Minimum direct gap and effective hole mass across a set of crystals of three elements

I ran PBEsol calculations in VASP for 7 crystals of three elements, and the table gives the resulting minimum direct gap and effective hole mass. The crystal structures had been relaxed with PBE before these calculations. The mean atomic mass did not need a calculation and simply followed from the chemical formula.

```
crystal,minimum direct gap (eV),hole mass (mₑ),mean atomic mass (u)
HfTiS4 (Pc),0.6,0.4,59.1
NbBO4 (I4_1/amd),2.6,1.9,28.0
CaIn2Se4 (I-42m),1.0,1.5,83.7
HgSiO3 (C2/m),0.5,1.4,55.3
ScNbO4 (Cmmm),2.1,2.2,33.6
In2SeS (Pmn2_1),1.4,0.6,85.2
SnSiO4 (C222_1),2.9,4.0,35.1
```

Crystals with a larger minimum direct gap mostly had a larger effective hole mass as well. This did not hold for HfTiS4 compared with HgSiO3. With a larger minimum direct gap of 0.6 eV against 0.5 eV, HfTiS4 still had a smaller effective hole mass, 0.4 mₑ against 1.4 mₑ.